Using GPAW with PBEsol, we calculated the band gap, electron affinity and ionisation energy of 6 sheets that contain tellurium, and the results are collected in the table. Prior to these calculations, PBE+D3(BJ) was used to relax the structures.

```
crystal            form  band gap (eV)  electron affinity (eV)  ionisation energy (eV)
BiSbTe3    single layer           0.77                   4.334                   5.109
BiSbTeSe2  single layer           0.85                   4.760                   5.612
CdMoTeO6   single layer           3.04                   4.929                   7.968
In2Te5         2 layers           0.84                   4.146                   4.985
InTe           3 layers           0.62                   4.244                   4.860
Bi2TeSe2   single layer           1.13                   4.602                   5.730
```

Ionisation energy and band gap tend to rise together here: where the ionisation energy is higher, the band gap is usually larger too. Consider BiSbTe3 and In2Te5. Although the ionisation energy of BiSbTe3 is higher (5.109 eV against 4.985 eV), its band gap is smaller: 0.77 eV against 0.84 eV. Among all entries, CdMoTeO6 shows the largest band gap (3.04 eV) and InTe the smallest (0.62 eV).